Crystals that contain hafnium compared by volume per atom, formation energy and density

For 13 crystals that contain hafnium, the volume per atom, formation energy and density were calculated with PBEsol using the unnamed plane-wave code, and the results are collected below. Keep in mind that the mean atomic mass comes straight from the formula, not from the calculations.

```
crystal      structure  volume per atom (Å³)  formation energy (eV/atom)  mean atomic mass (u)  density (g/cm³)
Zr2Hf2SnS10       R-3m                  20.0                      −1.124                  65.2             5.42
Hf4Ti3IrSi8         Pm                  15.4                      −0.766                  79.7             8.57
HfTiV2Si8           Cm                  13.8                      −0.501                  46.1             5.53
Sr2HfTaO6       P4/mmm                  13.4                      −3.150                  63.1             7.82
Sr2HfSnO6         I4/m                  13.4                      −2.880                  56.8             7.07
SrHfTiPbO6         I-4                  12.8                      −2.896                  61.7             8.04
Hf2TaNb2C5         R3m                  11.4                      −0.816                  78.4            11.38
Hf2SiSnO8         Immm                  11.2                      −2.791                  52.6             7.81
Hf3SnO8           Pmm2                  11.1                      −3.036                  65.2             9.73
ZrHfRuN3          P3m1                  10.8                      −1.176                  68.8            10.60
HfNbW2N4          P3m1                  10.4                      −0.804                  86.9            13.83
HfNbVN3           I4mm                  10.4                      −1.374                  60.7             9.74
Hf2GeO6          P-3m1                  10.2                      −2.666                  58.4             9.52
```

As a rule, the density goes down as the volume per atom goes up, though not in every case. It does not hold for Hf2TaNb2C5 and Hf2GeO6. Here the crystal with the larger volume per atom, Hf2TaNb2C5 (11.4 Å³ against 10.2 Å³), is also the one whose density is higher (11.38 g/cm³ against 9.52 g/cm³). Compared with Hf2GeO6, Hf2TaNb2C5 has more volume per atom, yet it is denser. That is because its atoms weigh more on average, 78.4 u against 58.4 u. Density is mean atomic mass over volume per atom, and here the mass term wins. The same break in the trend shows up for Hf4Ti3IrSi8 and Hf2SiSnO8. Although Hf4Ti3IrSi8 has the larger volume per atom of the two (15.4 Å³ versus 11.2 Å³), its density (8.57 g/cm³) is higher than that of Hf2SiSnO8 (7.81 g/cm³). The higher density of Hf4Ti3IrSi8 comes from its heavier atoms, at 79.7 u on average against 52.6 u for Hf2SiSnO8. This outweighs the larger volume per atom of Hf4Ti3IrSi8, since density is simply mean atomic mass divided by volume per atom.